Point defects in crystals that contain gold: defect formation energy and outward shift of the neighbours

Each of the 16 point defects in crystals that contain gold below appears with its defect formation energy and outward shift of the neighbours. The values come from calculations with PET-OMAD-S in UPET.

\begin{tabular}{lrrrr}
\hline
crystal & crystal structure & defect & defect formation energy (eV) & mean outward shift of neighbours (Å) \\
\hline
Tl2Au & I4/mcm & Au vacancy, cell of 23 atoms & 0.200 & -0.08 \\
AuPd2Te6 & P-31m & Te vacancy, cell of 26 atoms & 1.265 & 0.06 \\
ZnAu & NiAs type & Au-on-Zn antisite, cell of 32 atoms & 0.465 & 0.13 \\
AuSn & NiAs type & Au vacancy, cell of 31 atoms & 0.671 & -0.11 \\
AgAuTe4 & P2/c & Ag-on-Au antisite, cell of 24 atoms & 0.297 & 0.05 \\
Li2Mg3Au & P-3m1 & Mg vacancy (14-fold site), cell of 35 atoms & 0.645 & -0.20 \\
LaAl3Au & I4mm & Al-on-Au antisite, cell of 25 atoms & 1.641 & 0.04 \\
NaAu2 & cubic Laves & Na-on-Au antisite, cell of 24 atoms & 0.091 & 0.03 \\
Mg5Au & R32 & Au-on-Mg antisite (next to 3 Au and 9 Mg), cell of 24 atoms & 0.180 & -0.05 \\
LaCuAuGe2 & I-4m2 & Au-on-La antisite, cell of 25 atoms & 4.048 & 0.00 \\
Li2GaAu & F-43m & Au-on-Li antisite (next to 4 Ga and 4 Li), cell of 32 atoms & 0.317 & 0.00 \\
Zr3HfIn6Au6 & I-42m & In vacancy (next to 6 Au, 1 Hf, 2 In and 3 Zr), cell of 31 atoms & 1.499 & -0.07 \\
AuPt & R-3m & Au vacancy, cell of 31 atoms & 0.683 & -0.06 \\
RbIn2Au4 & I4/mcm & In-on-Au antisite, cell of 28 atoms & 0.112 & 0.03 \\
Ag3Au & I4/mmm & Ag vacancy (site 2 of 2), cell of 31 atoms & 0.904 & -0.04 \\
Au5Sn & R32 & Sn vacancy, cell of 23 atoms & 1.127 & -0.07 \\
\hline
\end{tabular}

The Au-on-La antisite in LaCuAuGe2 has the highest defect formation energy in the table, 4.048 eV, and the Na-on-Au antisite in NaAu2 the lowest, 0.091 eV. Knowing the outward shift of the neighbours of a crystal here tells little about its defect formation energy. The defects are neutral, and their energies refer to atoms exchanged with the pure elements.